The table lists the mean nearest-neighbour distance and density of states near the Fermi level of 12 crystals that contain thorium, calculated with r2SCAN in the unnamed code.

```
crystal	mean nearest-neighbour distance (Å)	DOS within 0.2 eV of the Fermi level (states/eV per atom)
Th2Cu (I4/mcm)	3.01	1.059
ThCo2 (I4/mmm)	2.60	0.889
ThRh (Cmcm)	2.86	0.576
ThIr (Cmcm)	2.90	0.557
ThRu2Pb2 (I4/mmm)	2.81	0.495
ThOs2Si2 (I4/mmm)	2.57	0.482
ThCd3 (P6_3/mmc)	3.11	0.475
ThRu2Sn2 (I4/mmm)	2.76	0.455
ThRu2Si2 (I4/mmm)	2.56	0.445
ThRu2Ge2 (I4/mmm)	2.61	0.440
ThCoSi3 (I4mm)	2.43	0.311
ThOs2B2 (Fddd)	2.25	0.281
```

Density of states near the Fermi level and mean nearest-neighbour distance are positively correlated in this set: crystals whose density of states near the Fermi level is higher mostly have a larger mean nearest-neighbour distance. The trend does not hold for ThCo2 and ThCd3. Although the density of states near the Fermi level of ThCo2, 0.889 states/eV per atom, is higher than that of ThCd3, 0.475 states/eV per atom, the mean nearest-neighbour distance of ThCo2 (2.60 Å) is smaller than that of ThCd3 (3.11 Å). Along the series ThRu2Si2 0.445 states/eV per atom, ThRu2Ge2 0.440 states/eV per atom, ThRu2Sn2 0.455 states/eV per atom, ThRu2Pb2 0.495 states/eV per atom, which descends one group of the periodic table, the density of states near the Fermi level shows no steady trend. Although the density of states near the Fermi level of ThOs2Si2, 0.482 states/eV per atom, is almost equal to that of ThCd3, 0.475 states/eV per atom, their mean nearest-neighbour distances differ clearly, at 2.57 Å and 3.11 Å. The highest density of states near the Fermi level in the table belongs to Th2Cu (1.059 states/eV per atom), the lowest density of states near the Fermi level to ThOs2B2 (0.281 states/eV per atom).